**Computed longitudinal speed of sound and minimum optical phonon frequency for crystals that contain hafnium**

For this sheet I ran MACE-MPA-0 calculations in MACE 0.3.16 on 14 crystals that contain hafnium. The table gives the resulting longitudinal speed of sound and minimum optical phonon frequency.

```
crystal      structure  longitudinal speed of sound (km/s)  min. optical phonon at Γ (cm⁻¹)
Hf2Ti2C3N         R-3m                                 7.4                              111
ZrHfGe2O8          I-4                                 6.9                              145
Mg2HfSiO6           R3                                 6.8                              167
ZrHfTi2Si4          Pm                                 6.8                              118
Zr2Hf3TiN6          Cm                                 6.6                               90
HfTi3Al2C2        P3m1                                 6.6                               72
Hf3VCN3           I4mm                                 6.3                              128
Hf2GeSnO8         Immm                                 6.3                               66
HfMoP2           P-3m1                                 6.2                              132
HfTiN             Cmmm                                 6.1                               63
Hf4Cu3SnO12       Im-3                                 6.1                              -78
ZrHfCoP         P2_1/m                                 5.0                               87
Zr3HfS8             Pm                                 5.0                               63
Hf3V2Al3      P6_3/mcm                                 4.6                               11
```

Crystals with a higher minimum optical phonon frequency mostly have a higher longitudinal speed of sound as well. Not every pair follows this. For HfMoP2 the minimum optical phonon frequency is 132 cm⁻¹ and for Zr2Hf3TiN6 it is 90 cm⁻¹, so HfMoP2 has the higher minimum optical phonon frequency, yet the longitudinal speed of sound of HfMoP2, 6.2 km/s, is lower than that of Zr2Hf3TiN6, 6.6 km/s.

In this table Hf2Ti2C3N has the highest longitudinal speed of sound, 7.4 km/s, and Hf3V2Al3 the lowest, 4.6 km/s. Averaged over the 5 crystals that contain titanium, the longitudinal speed of sound is 6.7 km/s. The remaining crystals average 5.9 km/s.

I should point out how to read the minus sign in the phonon table. A negative frequency there marks an imaginary one, which tells us that this form of the structure is not stable.